**Calculated maximum zone-centre phonon frequency without LO shift, elastic constant C13 and Young's modulus for crystals of space group R-3m**

This table holds calculated maximum zone-centre phonon frequency without LO shift, elastic constant C13 and Young's modulus for 9 crystals of space group R-3m. The calculations used PET-OMAD-S and were run in UPET.

```
crystal     max. phonon at Γ, no LO shift (cm⁻¹)  C13 (GPa)  Young's modulus (GPa)
Lu4Ag2AuIr                                   123         70                   96.3
K4ZnP2                                       416          8                   21.4
LaHfN2                                       546        128                  239.2
Sc2GaIn2N5                                   619         95                  232.9
ScAl2InN4                                    713         78                  346.0
ZrTaV2N4                                     588        250                  280.2
SiGe3S8                                      435         25                  104.8
Ta3Al3N8                                     938        100                  284.9
Nb4CN3                                       670        222                  355.2
```

Where the Young's modulus is higher, the maximum zone-centre phonon frequency without LO shift is mostly higher too. Nb4CN3 does not follow this: its Young's modulus is higher than that of Ta3Al3N8 (355.2 GPa against 284.9 GPa), yet its maximum zone-centre phonon frequency without LO shift is lower (670 cm⁻¹ against 938 cm⁻¹). Crystals that contain nitrogen (6 of them) average 679 cm⁻¹ in maximum zone-centre phonon frequency without LO shift, while the others average 325 cm⁻¹. In this set, Ta3Al3N8 has the highest maximum zone-centre phonon frequency without LO shift and Lu4Ag2AuIr the lowest maximum zone-centre phonon frequency without LO shift, with values of 938 cm⁻¹ and 123 cm⁻¹. Although ZrTaV2N4 and Ta3Al3N8 match closely in Young's modulus (280.2 GPa against 284.9 GPa), their maximum zone-centre phonon frequency without LO shift is clearly different (588 cm⁻¹ against 938 cm⁻¹).